Calculations with rev-vdW-DF2 in CP2K 2026.2 give the Debye temperature and shear modulus of the 10 crystals that contain arsenic collected in the table.

| crystal | structure | elastic Debye temperature (K) | shear modulus (GPa) |
|---|---|---|---|
| PtAs2 | Pa-3 | 356.4 | 84 |
| Al3SbAs2 | Imm2 | 345.1 | 36 |
| Al3AsP2 | I-4m2 | 475.5 | 45 |
| WAs2 | I4/mcm | 332.3 | 71 |
| SrCaAsCl | Pmmm | 303.0 | 27 |
| InAs | zinc blende | 226.1 | 24 |
| RuSbAs | Pmn2_1 | 394.1 | 87 |
| CaHfAs2 | R-3m | 319.6 | 51 |
| NbAs | I4_1md | 424.6 | 87 |
| In3AsP2 | I-4m2 | 260.2 | 27 |

Crystals with a higher shear modulus mostly have a higher Debye temperature as well. Compare PtAs2 with Al3AsP2. The shear modulus of PtAs2 is 84 GPa, that of Al3AsP2 45 GPa, and yet the Debye temperature of PtAs2 (356.4 K) is lower than that of Al3AsP2 (475.5 K). The highest Debye temperature in the table belongs to Al3AsP2, at 475.5 K, and the lowest to InAs, at 226.1 K.